## Point defects in crystals that contain zinc: substitution energy and distance to the site's neighbours

The table lists substitution energy and distance to the site's neighbours for 8 point defects in crystals that contain zinc, calculated with SevenNet-l3i5 in SevenNet.

```
crystal     crystal structure                      defect  substitution energy (eV)  mean distance to neighbours (Å)
ZnO                 rock salt   P-doped, cell of 54 atoms                       4.2                             2.31
MgZn2O3                  P3m1   N-doped, cell of 24 atoms                       5.2                             2.02
YZn                 CsCl type  Al-doped, cell of 32 atoms                      -0.1                             3.12
Na6ZnSe4               P6_3mc   S-doped, cell of 44 atoms                      -0.1                             2.40
Mg2Zn2Se3S               P3m1   P-doped, cell of 32 atoms                       2.3                             2.43
ZnAl2Se4                  I-4  Ge-doped, cell of 35 atoms                       1.9                             2.46
MgZnO2                   R-3m   N-doped, cell of 28 atoms                       4.4                             2.11
ZnS                  wurtzite  Se-doped, cell of 36 atoms                       0.3                             2.46
```

Distance to the site's neighbours ranges from 2.02 Å for N-doped MgZn2O3 to 3.12 Å for Al-doped YZn. As distance to the site's neighbours rises, substitution energy mostly falls. Compare Ge-doped ZnAl2Se4 with S-doped Na6ZnSe4. With 2.46 Å, Ge-doped ZnAl2Se4 has the larger distance to the site's neighbours (against 2.40 Å), yet its substitution energy of 1.9 eV is higher than the -0.1 eV of S-doped Na6ZnSe4. All defects are neutral, with energies referring to atoms exchanged with the pure elements.